Computed electron affinity, ionisation energy and minimum direct gap across films with (11-20) faces

Using the unnamed code with PBE0, the electron affinity, ionisation energy and minimum direct gap were calculated for 10 films with (11-20) faces, and the table below gives the values. The crystal structures had been relaxed beforehand with PBE.

```
crystal             crystal structure             film  electron affinity (eV)  ionisation energy (eV)  minimum direct gap (eV)
KYF4(11-20)                      R-3m           10.1 Å                     0.6                   9.533                      8.9
MgTiO3(11-20)                     R-3           10.2 Å                     3.0                   8.284                      5.3
MgAlInO4(11-20)                   R3m            8.3 Å                     3.1                   7.068                      4.0
Cd3Hg2SeS4(11-20)                 R3m            8.5 Å                     4.1                   6.707                      2.6
Zn2Cd2Te3Se(11-20)                R3m           11.1 Å                     3.5                   6.177                      2.7
Ga5As2P3(11-20)                   R3m            5.9 Å                     4.3                   5.998                      1.9
Ga2InAs2P(11-20)                 P3m1           10.3 Å                     3.5                   5.750                      2.3
In2CS(11-20)                      R3m            5.8 Å                     3.8                   5.471                      1.7
Si5Sn(11-20)                     P3m1  8.0 Å, H-capped                     3.0                   5.437                      2.5
Sc2SeC(11-20)                     R3m            9.5 Å                     2.3                   4.447                      2.2
```

Among these crystals, the largest minimum direct gap belongs to KYF4(11-20) (8.9 eV) and the smallest minimum direct gap to In2CS(11-20) (1.7 eV). A tendency can be seen for the minimum direct gap to be larger in crystals whose ionisation energy is higher. Compared with Si5Sn(11-20), Ga5As2P3(11-20) has the higher ionisation energy (5.998 eV against 5.437 eV). Even so, its minimum direct gap is smaller: 1.9 eV against 2.5 eV.